# Formation energy and volume per atom for crystals of space group P3m1

Included here are 19 crystals of space group P3m1, each with its formation energy and volume per atom. The calculations were carried out in MACE at the MACE-MPA-0+D3(BJ) level.

| crystal | formation energy (eV/atom) | volume per atom (Å³) |
|---|---|---|
| TiSnSe2S2 | -0.82 | 22.27 |
| GaTlS2 | -0.40 | 24.68 |
| TiSi3O8 | -2.95 | 18.83 |
| In4TeSeS2 | -0.47 | 29.83 |
| ZnCdO2 | -1.32 | 14.24 |
| Al5Ga3As8 | -0.38 | 22.93 |
| Si3GeO8 | -2.63 | 18.11 |
| Ga8Te3Se3S2 | -0.49 | 25.89 |
| AlIn7Te2Se3S3 | -0.48 | 29.35 |
| Zr2TiSe3S3 | -1.41 | 22.07 |
| Tl8TeSe4S3 | -0.13 | 30.95 |
| In8Te3Se3S2 | -0.42 | 31.35 |
| PtSnS4 | -0.49 | 20.61 |
| SiGe7 | 0.01 | 22.46 |
| Ga4Te2SeS | -0.45 | 26.42 |
| PtSeS | -0.40 | 20.41 |
| LaAlO3 | -2.98 | 13.06 |
| Al8Te3Se3S2 | -0.54 | 26.04 |
| GdYO3 | -3.72 | 13.82 |

Of the crystals listed, GdYO3 has the lowest formation energy (-3.72 eV/atom) and SiGe7 the highest (0.01 eV/atom). Sorting the table by formation energy shows that the volume per atom is mostly larger where the formation energy is higher, though not in every case. PtSeS and Al8Te3Se3S2 go against this tendency. The formation energy of PtSeS is higher (-0.40 eV/atom compared with -0.54 eV/atom), but its volume per atom, at 20.41 Å³, is smaller than the 26.04 Å³ of Al8Te3Se3S2. Likewise, SiGe7 has a higher formation energy than In4TeSeS2 (0.01 eV/atom versus -0.47 eV/atom), whilst its volume per atom is smaller (22.46 Å³ versus 29.83 Å³). Along Al8Te3Se3S2 -0.54 eV/atom, Ga8Te3Se3S2 -0.49 eV/atom, In8Te3Se3S2 -0.42 eV/atom, where one element is swapped for its heavier group neighbour at each step, the formation energy rises steadily.